### Computed volume per atom and lattice parameter c of crystals of space group I-4 that contain phosphorus

Below are 7 crystals of space group I-4 that contain phosphorus. Their volume per atom and lattice parameter c come from calculations with HSE06, run in the unnamed plane-wave code.

```
crystal    volume per atom (Å³)   c (Å)
MgCdPb2P4                26.586  11.872
Zn2SiSnP4                20.881  10.912
Ag2AsPN4                 11.841   7.713
SiSnPb2P4                24.825   8.530
Cu2SiSnP4                19.455  10.568
Zn2GaPN4                 10.624   8.474
Cd2SiSnP4                23.305  11.049
```

Of all the crystals here, MgCdPb2P4 has the largest lattice parameter c, with 11.872 Å. The smallest lattice parameter c is found for Ag2AsPN4, with 7.713 Å. For most crystals here, the lattice parameter c and the volume per atom change in the same direction. A larger lattice parameter c usually comes with a larger volume per atom. Zn2SiSnP4 and SiSnPb2P4 go against this tendency. Zn2SiSnP4 has the larger lattice parameter c of the two (10.912 Å and 8.530 Å), but its volume per atom of 20.881 Å³ is smaller than that of SiSnPb2P4, which is 24.825 Å³. A useful pair is SiSnPb2P4 and Zn2GaPN4. Their lattice parameter c is almost equal (8.530 Å and 8.474 Å), but the volume per atom is 24.825 Å³ for SiSnPb2P4 and 10.624 Å³ for Zn2GaPN4.